Crystals of space group R-3m that contain sulfur: band gap, volume per atom and density

VASP 6.6.1 was used to calculate the band gap, volume per atom and density of 7 crystals of space group R-3m that contain sulfur with LAK, and the results were entered in the table. The mean atomic mass came from the formula alone and needed no calculation.

| crystal | band gap (eV) | mean atomic mass (u) | volume per atom (Å³) | density (g/cm³) |
|---|---|---|---|---|
| CsLuS2 | 2.66 | 93 | 28.612 | 5.397 |
| Sr2TeS | 2.20 | 84 | 33.162 | 4.192 |
| Ca2TeS | 1.98 | 60 | 28.307 | 3.517 |
| ZnPbS2 | 0.89 | 84 | 21.997 | 6.354 |
| Sc2AsS | 0.00 | 49 | 19.745 | 4.139 |
| NaYbS2 | 3.07 | 65 | 21.984 | 4.913 |
| LiInS2 | 2.50 | 46 | 19.397 | 3.978 |

The largest volume per atom was calculated for Sr2TeS, at 33.162 Å³, and the smallest volume per atom for LiInS2, at 19.397 Å³. The crystals with the higher mean atomic mass generally also had the larger volume per atom. Not every crystal followed this tendency. CsLuS2, with a mean atomic mass of 93 u, had a higher mean atomic mass than Sr2TeS (84 u), yet its volume per atom of 28.612 Å³ was smaller than the 33.162 Å³ of Sr2TeS.